**Computed mean nearest-neighbour distances across crystals that contain arsenic**

For 21 crystals that contain arsenic, we calculated the mean nearest-neighbour distances with r2SCAN as implemented in VASP. The calculations do not provide the mean atomic mass. It is obtained from the formula of each crystal.

```
crystal      structure  mean nearest-neighbour distance (Å)  mean atomic mass (u)
IrPbAsP           P3m1                               2.4177                   126
Ga3In2Sb4As         Cm                               2.6178                   100
La2AsN            R-3m                               2.8067                    92
TaNb5As6         P-6m2                               2.6263                    91
In6SbAsP4         C222                               2.5969                    84
AlGaIn4As6          Cm                               2.5576                    84
NaSn2As2          R-3m                               2.7688                    82
Ga3SbAs2            Cm                               2.4850                    80
Ga3InAs4         I-42m                               2.4781                    78
In8AsP7             R3                               2.5372                    76
Cu3AsSe4          Pmm2                               2.3861                    73
Al4In2As5P          Pm                               2.4602                    62
Al2GaAs3          Imm2                               2.4559                    58
Al2GaAs3         I-4m2                               2.4556                    58
Mg3Cu3As4        P-43m                               2.4965                    56
Zn2Si2As3P          C2                               2.3270                    55
Al7GaAs8         P-4m2                               2.4565                    54
RbSn2As3O12        R-3                               1.7967                    41
B5SbAs2P2          R3m                               2.0208                    39
Cu6AsPO8           P23                               1.8163                    38
V2SbAsO8            P1                               1.7785                    36
```

Across the table, the mean nearest-neighbour distance spans from 1.7785 Å for V2SbAsO8 up to 2.8067 Å for La2AsN. On the whole, the mean atomic mass and the mean nearest-neighbour distance rise together, with a higher mean atomic mass mostly matching a larger mean nearest-neighbour distance.

IrPbAsP and In8AsP7 run against this tendency. IrPbAsP has the higher mean atomic mass of the two (126 u against 76 u), yet its mean nearest-neighbour distance is smaller (2.4177 Å against 2.5372 Å). Another counterexample is Cu3AsSe4. Although its mean atomic mass (73 u) is higher than that of Mg3Cu3As4 (56 u), its mean nearest-neighbour distance (2.3861 Å) is smaller than that of Mg3Cu3As4 (2.4965 Å).

Calculations such as these cannot show whether every crystal in the set can be made. Some are known only on paper.